The table lists the densities of states near the Fermi level of 9 crystals that contain tin, calculated with LDA in GPAW. Before these calculations, all structures had been relaxed with PBEsol. The mean atomic mass is not a calculated result. It follows from the chemical formula. These calculations do not show whether all of these crystals can be made. Some exist only on paper.

```
crystal,structure,mean atomic mass (u),DOS within 0.2 eV of the Fermi level (states/eV per atom)
Si2Sn,Imma,58.29,0.131
Ga2CuSn,Pmm2,80.43,0.314
ZnAg2Sn,Heusler,99.96,0.328
Mg3Sn,Cu3Au type,47.91,0.404
AgAuSn6Bi2,P2,143.51,0.407
Au3Pd3Sn2,Pmm2,143.45,0.410
AuSn8Sb,C222,126.84,0.477
Ni3CuSn2Bi,Cm,98.00,0.509
TiSiSnC,Pmn2_1,51.67,0.589
```

For these crystals, the density of states near the Fermi level is not a useful indicator of the mean atomic mass. Of all entries, TiSiSnC has the highest density of states near the Fermi level (0.589 states/eV per atom). The lowest belongs to Si2Sn (0.131 states/eV per atom). With a density of states near the Fermi level of 0.404 states/eV per atom for Mg3Sn and 0.410 states/eV per atom for Au3Pd3Sn2, the two are almost equal in density of states near the Fermi level. Their mean atomic mass, at 47.91 u and 143.45 u, is not.